**Maximum gap near the Fermi level and change in volume per atom across point defects in crystals that contain aluminium**

Each row is one of 9 point defects in crystals that contain aluminium, with its maximum gap near the Fermi level and change in volume per atom as calculated with PBE in VASP.

| crystal | crystal structure | defect | max. gap near the Fermi level (eV) | change in volume (%) |
|---|---|---|---|---|
| Sc3Al2N5 | R-3m | 25% Mg | 0.44 | 2.34 |
| Sc2AlN3 | P2/m | Ti-doped, cell of 24 atoms | 0.24 | −2.06 |
| Al2AsP | P-4m2 | 25% Ge | 1.12 | 2.19 |
| Al2InN3 | P3m1 | 11.1% Sn | 1.06 | 0.27 |
| Mg2AlGa3O8 | Cm | 12.5% F | 1.72 | 6.11 |
| Al2GaN3 | Cm | S-doped, cell of 36 atoms | 2.77 | 4.79 |
| InAlSb2 | P-4m2 | Ge-doped, cell of 32 atoms | 0.27 | −1.38 |
| AlP | zinc blende | Zn-doped, cell of 32 atoms | 1.58 | −0.10 |
| Al2Ga3As5 | Imm2 | Hg-doped, cell of 30 atoms | 0.53 | 1.29 |

Most of the time, the crystal with the larger change in volume per atom is also the one with the larger maximum gap near the Fermi level. Take Sc3Al2N5 with 25% Mg and Zn-doped AlP, though. The change in volume per atom of Sc3Al2N5 with 25% Mg is larger, 2.34 % to −0.10 %, but its maximum gap near the Fermi level, at 0.44 eV, is smaller than the 1.58 eV of Zn-doped AlP. Nothing in the table has a maximum gap near the Fermi level above that of S-doped Al2GaN3, 2.77 eV, or below that of Ti-doped Sc2AlN3, 0.24 eV.